Listed below are 7 crystals that contain indium together with their mean nearest-neighbour distance, band gap and density. The values come from r2SCAN+rVV10 calculations performed in VASP 6.6.1.

<table>
<tr><th>crystal</th><th>structure</th><th>mean nearest-neighbour distance (Å)</th><th>band gap (eV)</th><th>density (g/cm³)</th></tr>
<tr><td>LiInSe2</td><td>Pna2_1</td><td>2.55</td><td>2.158</td><td>4.5</td></tr>
<tr><td>Al4InSb5</td><td>R3m</td><td>2.68</td><td>1.145</td><td>4.5</td></tr>
<tr><td>InS</td><td>P-6m2</td><td>2.52</td><td>1.216</td><td>4.6</td></tr>
<tr><td>GaInTe2</td><td>P-6m2</td><td>2.68</td><td>0.592</td><td>5.5</td></tr>
<tr><td>InAlN2</td><td>P4/mmm</td><td>2.20</td><td>1.893</td><td>6.6</td></tr>
<tr><td>InBi</td><td>P4/nmm</td><td>3.09</td><td>0.000</td><td>8.8</td></tr>
<tr><td>InCuAgPd</td><td>F-43m</td><td>2.74</td><td>0.000</td><td>10.3</td></tr>
</table>

Although their mean nearest-neighbour distances are almost equal, at 2.55 Å and 2.52 Å, LiInSe2 and InS differ markedly in band gap: 2.158 eV against 1.216 eV. A larger mean nearest-neighbour distance usually goes with a smaller band gap in this table. LiInSe2 and InS run counter to this tendency. LiInSe2 has the larger mean nearest-neighbour distance of the two, 2.55 Å against 2.52 Å, but a larger band gap, 2.158 eV against 1.216 eV.